For 8 crystals of space group P4/nmm that contain copper, the density, formation energy and density of states near the Fermi level were calculated with PBE in Quantum ESPRESSO, and the table gathers the results.

| crystal | density (g/cm³) | formation energy (eV/atom) | DOS within 0.2 eV of the Fermi level (states/eV per atom) |
|---|---|---|---|
| NiCu | 8.937 | 0.02 | 1.1 |
| CoCu | 8.900 | 0.10 | 0.9 |
| TiCu | 6.421 | −0.15 | 0.6 |
| AlCu | 5.425 | −0.08 | 0.4 |
| Cu2Sb | 8.300 | 0.03 | 0.3 |
| MnCuAs | 7.363 | −0.07 | 0.3 |
| YCuAs2 | 6.617 | −0.82 | 0.3 |
| MgCuAs | 5.327 | −0.35 | 0.1 |

- Crystals with a higher density tend to have a higher formation energy as well.
- One pair that goes against it is YCuAs2 and AlCu. Although YCuAs2 has the higher density, 6.617 g/cm³ compared with 5.425 g/cm³, its formation energy of −0.82 eV/atom is lower than the −0.08 eV/atom of AlCu.
- MgCuAs has the lowest density in the set, 5.327 g/cm³, while that of NiCu is the highest, at 8.937 g/cm³.